## A table of bulk modulus, lattice parameter b and volume per atom for crystals of space group P1

Each row of the table below is one of 16 crystals of space group P1. The columns give the bulk modulus, lattice parameter b and volume per atom, which we calculated with Stillinger-Weber in LAMMPS.

\begin{tabular}{lrrr}
\hline
crystal & bulk modulus (GPa) & b (Å) & volume per atom (Å³) \\
\hline
CdHg4Te4Se & 44 & 7.8320 & 32.531 \\
Zn2CdHg7Te10 & 44 & 9.0144 & 32.581 \\
Zn2Cd3Hg5Te10 & 44 & 9.0249 & 32.638 \\
Cd4HgTe4Se & 44 & 7.8419 & 32.615 \\
ZnCd3HgTe5 & 45 & 9.0404 & 32.722 \\
Cd10Hg2Te10SeS & 45 & 9.0116 & 32.543 \\
Zn2Cd3HgTe6 & 46 & 7.7705 & 31.964 \\
Hg4Te2SeS & 49 & 7.6206 & 29.918 \\
Cd4TeSeS2 & 54 & 7.4086 & 27.642 \\
Zn4Cd8Te4Se5S3 & 57 & 8.4726 & 27.098 \\
Zn3Cd8HgSe10S2 & 58 & 8.3771 & 25.946 \\
Zn4Hg5Te6S3 & 59 & 7.4299 & 28.140 \\
Zn2HgTe3 & 62 & 7.5719 & 28.420 \\
Zn12Te10SeS & 63 & 9.5017 & 27.076 \\
ZnHg2SeS2 & 69 & 7.0813 & 24.276 \\
Zn10TeSe3S6 & 82 & 8.8313 & 21.735 \\
\hline
\end{tabular}

It was also useful to average by group. For the 10 crystals that contain cadmium, the mean bulk modulus came to 48 GPa, compared with 64 GPa for the remaining crystals. The volume per atom and the bulk modulus tended to move in opposite directions. Crystals whose volume per atom was larger mostly had a bulk modulus that was lower. The trend breaks for ZnCd3HgTe5 and CdHg4Te4Se. Although the volume per atom of ZnCd3HgTe5 is larger (32.722 Å³, compared with 32.531 Å³ for CdHg4Te4Se), the bulk modulus of ZnCd3HgTe5 is higher (45 GPa, compared with 44 GPa). We found a further exception when we compared Zn2HgTe3 with Zn4Cd8Te4Se5S3. The volume per atom of Zn2HgTe3 was larger, at 28.420 Å³ against 27.098 Å³, while its bulk modulus was higher, at 62 GPa against 57 GPa.